## Films that contain ruthenium: surface energy, work function and mean nearest-neighbour distance

The table lists surface energy, work function and mean nearest-neighbour distance for 8 films that contain ruthenium, calculated with PBE in VASP.

| crystal | crystal structure | film | surface energy (J/m²) | work function (eV) | mean nearest-neighbour distance (Å) |
|---|---|---|---|---|---|
| NiRuSi4(101) | P4/mmm | 9.6 Å | 1.2 | 4.965 | 2.35 |
| RuSi(110) | CsCl type | 10.4 Å | 1.6 | 4.900 | 2.49 |
| RuTeSe(100) | Pmn2_1 | 7.9 Å | 1.0 | 4.795 | 2.46 |
| NiRuSiGe(001) | P2_1 | 14.3 Å | 1.5 | 4.645 | 2.39 |
| TaNbRu2(110) | P4/mmm | 6.5 Å | 2.3 | 4.554 | 2.67 |
| TiTaRu2(110) | Heusler | 6.6 Å | 2.2 | 4.529 | 2.65 |
| TiRu(110) | CsCl type | 10.9 Å | 2.6 | 4.460 | 2.61 |
| Al4CuRu(100) | I422 | 12.0 Å | 1.6 | 4.129 | 2.51 |

As the work function rises, the mean nearest-neighbour distance mostly falls. The trend does not hold for TaNbRu2(110) and Al4CuRu(100). TaNbRu2(110) has the larger work function, 4.554 eV against 4.129 eV, but its mean nearest-neighbour distance is larger, 2.67 Å against 2.51 Å. Likewise, RuSi(110) has a larger work function than NiRuSiGe(001) (4.900 eV against 4.645 eV), and its mean nearest-neighbour distance (2.49 Å) is nonetheless larger than that of NiRuSiGe(001) (2.39 Å). The 3 crystals that contain silicon have a mean work function of 4.837 eV, the others one of 4.493 eV.